We calculated the gap between filled and empty levels and substitution energy of 8 bismuth-doped crystals that contain phosphorus with r2SCAN, running the calculations in VASP 6.6.1. The table gathers the results.

| crystal | crystal structure | defect | gap between filled and empty levels (eV) | substitution energy (eV) |
|---|---|---|---|---|
| NaSnP | P6_3mc | Bi-doped, cell of 24 atoms | 0.0 | 1.08 |
| MgSnAsP | I2_12_12_1 | Bi-doped, cell of 32 atoms | 0.0 | 1.35 |
| ZnSnP2 | I-42d | Bi-doped, cell of 32 atoms | 0.0 | 1.53 |
| B5Sb2AsP2 | R3m | Bi-doped, cell of 30 atoms | 0.5 | 1.28 |
| InP | zinc blende | Bi-doped, cell of 32 atoms | 0.6 | 2.04 |
| AlGa5As3P3 | Pm | Bi-doped, cell of 24 atoms | 1.0 | 1.72 |
| Mg2Si2AsP3 | C2 | Bi-doped, cell of 64 atoms | 1.4 | 1.54 |
| GaP | zinc blende | Bi-doped, cell of 32 atoms | 1.5 | 1.80 |

Even with nearly equal substitution energy, at 1.53 eV for Bi-doped ZnSnP2 and 1.54 eV for Bi-doped Mg2Si2AsP3, the two crystals differ clearly in gap between filled and empty levels, which is 0.0 eV and 1.4 eV. In this table, substitution energy and gap between filled and empty levels tend to move in the same direction, with a higher substitution energy in most cases pairing with a larger gap between filled and empty levels. Bi-doped ZnSnP2 and Bi-doped B5Sb2AsP2 run against this tendency. Bi-doped ZnSnP2 has the higher substitution energy of the two (1.53 eV and 1.28 eV), while its gap between filled and empty levels is smaller (0.0 eV and 0.5 eV). Judging by substitution energy alone, you might expect the trend to hold for Bi-doped InP and Bi-doped Mg2Si2AsP3, since Bi-doped InP has the higher substitution energy (2.04 eV against 1.54 eV). It does not hold here either: the gap between filled and empty levels of Bi-doped InP, 0.6 eV, is smaller than the 1.4 eV found for Bi-doped Mg2Si2AsP3. The 3 crystals that contain tin have a mean gap between filled and empty levels of 0.0 eV. For the others the mean is 1.0 eV. The defects here are neutral, and their energies are for atoms exchanged with the pure elements.